Comparing defect formation energy, density of states near the Fermi level and outward shift of the neighbours across point defects in crystals that contain yttrium

Here we have calculated the defect formation energy, density of states near the Fermi level and outward shift of the neighbours for 8 point defects in crystals that contain yttrium, using r2SCAN as the method and the unnamed code as the program, and collected the results in a table.

```
crystal,crystal structure,defect,defect formation energy (eV),DOS within 0.4 eV of the Fermi level (states/eV per atom),mean outward shift of neighbours (Å)
YMgAg,P-62m,"Mg-on-Ag antisite, cell of 27 atoms",0.19,0.824,0.095
Y8SbAs3Te4,R-3m,"Sb-on-As antisite, cell of 32 atoms",1.05,0.365,0.120
YCu,CsCl type,"Y vacancy, cell of 31 atoms",2.35,0.660,0.191
YSc4N5,I4/mmm,"Y vacancy, cell of 49 atoms",9.28,0.215,0.123
Y2BiO2,I4/mmm,"Y vacancy, cell of 24 atoms",7.77,0.225,0.113
YGa3Pt,I-4m2,"Ga vacancy (4-fold site), cell of 24 atoms",0.60,0.435,-0.592
Y3Pd4,R-3,"Pd-on-Y antisite, cell of 28 atoms",3.27,0.441,-0.125
Y3Sc2InP6,P3m1,"P-on-Y antisite (site 3 of 3), cell of 48 atoms",5.26,0.167,-0.135
```

- If we sort the table by density of states near the Fermi level, the Mg-on-Ag antisite in YMgAg comes out on top with 0.824 states/eV per atom, and the P-on-Y antisite in Y3Sc2InP6 sits at the bottom with 0.167 states/eV per atom.
- As a rule of thumb for this table, a higher defect formation energy mostly comes with a lower density of states near the Fermi level, even if not every pair of crystals follows it.
- We should not expect the rule to hold for every pair. For the Y vacancy in YCu and the Ga vacancy in YGa3Pt, the defect formation energy values are 2.35 eV and 0.60 eV, so the Y vacancy in YCu has the higher one, but the density of states near the Fermi level values are 0.660 states/eV per atom and 0.435 states/eV per atom, and the density of states near the Fermi level of the Y vacancy in YCu is higher.